## Mean nearest-neighbour distance, formation energy and density of crystals that contain platinum

Calculations with PBE+rVV10L, run in VASP 6.6.1, gave the mean nearest-neighbour distance, formation energy and density of 12 crystals that contain platinum, which are listed in the table. The mean atomic mass in the table was not a result of the calculations but followed from the formula of each crystal.

| crystal | structure | mean nearest-neighbour distance (Å) | formation energy (eV/atom) | mean atomic mass (u) | density (g/cm³) |
|---|---|---|---|---|---|
| AgPt3 | Cu3Au type | 2.815 | 0.03 | 173 | 18.2 |
| ZnPt3 | Cu3Au type | 2.768 | -0.32 | 163 | 18.0 |
| GaPt3 | Cu3Au type | 2.777 | -0.44 | 164 | 18.0 |
| MnPt | P4/mmm | 2.707 | -0.45 | 125 | 14.4 |
| Mn2FePt | P4/mmm | 2.529 | -0.08 | 90 | 11.7 |
| NiPtMo6 | P4/mmm | 2.729 | 0.00 | 104 | 11.5 |
| PtTeO | P3m1 | 2.428 | -0.29 | 113 | 11.3 |
| Co6NiPt | P4/mmm | 2.486 | -0.02 | 76 | 11.0 |
| NiCu6Pt | P4/mmm | 2.541 | -0.06 | 79 | 10.8 |
| Fe6NiPt | P4/mmm | 2.498 | -0.01 | 74 | 10.0 |
| PtSnTe4 | P3m1 | 2.853 | -0.25 | 137 | 8.0 |
| Al4Pt | I4/mmm | 2.752 | -0.37 | 61 | 6.4 |

The formation energy did not follow the mean atomic mass in any clear way across these crystals. Splitting the table gave a mean formation energy of -0.02 eV/atom for the 4 crystals that contain nickel and of -0.27 eV/atom for the rest. In this set, the formation energy was highest for AgPt3, with 0.03 eV/atom, and lowest for MnPt, with -0.45 eV/atom.